Table of band gap, electron affinity and surface energy for films that contain oxygen

The band gap, electron affinity and surface energy shown here for 10 films that contain oxygen come from PBE calculations run in CP2K 2026.2.

| crystal | crystal structure | film | band gap (eV) | electron affinity (eV) | surface energy (J/m²) |
|---|---|---|---|---|---|
| Sr2HfO4(010) | Pbam | 15.5 Å | 2.98 | 1.3 | 1.125 |
| HfO2(100) | P4_2/nmc | 12.6 Å | 3.72 | 1.9 | 1.474 |
| Li2HIO(001) | Pnma | 13.2 Å | 3.79 | 2.0 | 0.196 |
| Ba2PbO4(001) | I4/mmm | 6.7 Å | 1.40 | 2.4 | 0.552 |
| PbCO3(001) | Pnma | 4.3 Å | 3.32 | 2.4 | 0.261 |
| Mg3ZnO4(110) | P4/mmm | 6.4 Å | 2.22 | 2.6 | 0.827 |
| HfTiO4(010) | P2_1/m | 5.5 Å | 3.64 | 3.9 | 0.926 |
| ZrGeO4(001) | I4_1/a | 10.7 Å | 3.56 | 4.0 | 0.902 |
| ScPO4(100) | I-4 | 14.3 Å | 2.67 | 4.2 | 0.820 |
| ZnO(11-20) | wurtzite | 9.9 Å | 1.26 | 4.9 | 0.890 |

With 1.474 J/m², HfO2(100) has the highest surface energy listed, while Li2HIO(001) has the lowest at 0.196 J/m². For this set of crystals, surface energy and band gap vary without any clear connection. Of the crystals in the table, 3 contain hafnium. Their mean surface energy is 1.175 J/m², while the remaining ones average 0.635 J/m². Close in surface energy (0.902 J/m² and 0.890 J/m²), ZrGeO4(001) and ZnO(11-20) are clearly apart in band gap (3.56 eV and 1.26 eV).